Table of outward shift of the neighbours, defect formation energy and gap between filled and empty levels for point defects in crystals that contain sulfur

For 9 point defects in crystals that contain sulfur, I calculated the outward shift of the neighbours, defect formation energy and gap between filled and empty levels with PBEsol in VASP, and the results are in the table below.

\begin{tabular}{lrrrrr}
\hline
crystal & crystal structure & defect & mean outward shift of neighbours (Å) & defect formation energy (eV) & gap between filled and empty levels (eV) \\
\hline
KNiPS4 & P4\_2/mnm & K vacancy, cell of 27 atoms & 0.0 & 3.1 & 0.000 \\
InTlS2 & R-3m & In vacancy, cell of 27 atoms & 0.2 & 4.2 & 0.000 \\
Sb4Te3Se2S & – & Te-on-Se antisite (6-fold site), sheet, cell of 20 atoms & 0.1 & 0.3 & 0.731 \\
Ge6Te3SeS2 & P1 & Ge-on-S antisite (site 1 of 2), cell of 24 atoms & 0.0 & 1.4 & 0.000 \\
MgZn3HgS5 & R3m & Mg-on-Zn antisite (site 2 of 3), cell of 30 atoms & 0.1 & -1.2 & 1.028 \\
WSeS & – & S-on-Se antisite, sheet, cell of 36 atoms & 0.0 & -0.5 & 1.799 \\
Zn3SeS2 & R3m & S-on-Se antisite, cell of 24 atoms & -0.1 & -0.4 & 1.647 \\
Cd4Hg2Se3S3 & Cm & Se vacancy (next to 3 Cd and 1 Hg), cell of 23 atoms & -0.2 & 2.0 & 0.871 \\
Zn2Pb6Se5S3 & Pm & Se-on-S antisite (next to 3 Zn), cell of 32 atoms & 0.1 & 0.0 & 0.517 \\
\hline
\end{tabular}

Where the gap between filled and empty levels is larger, the defect formation energy tends to be lower. The Se vacancy in Cd4Hg2Se3S3 doesn't follow this. Its gap between filled and empty levels is larger than that of the Se-on-S antisite in Zn2Pb6Se5S3 (0.871 eV against 0.517 eV), yet its defect formation energy, 2.0 eV, is higher than the 0.0 eV of the Se-on-S antisite in Zn2Pb6Se5S3. The 6 crystals that contain selenium have a mean gap between filled and empty levels of 0.927 eV, and the others one of 0.343 eV.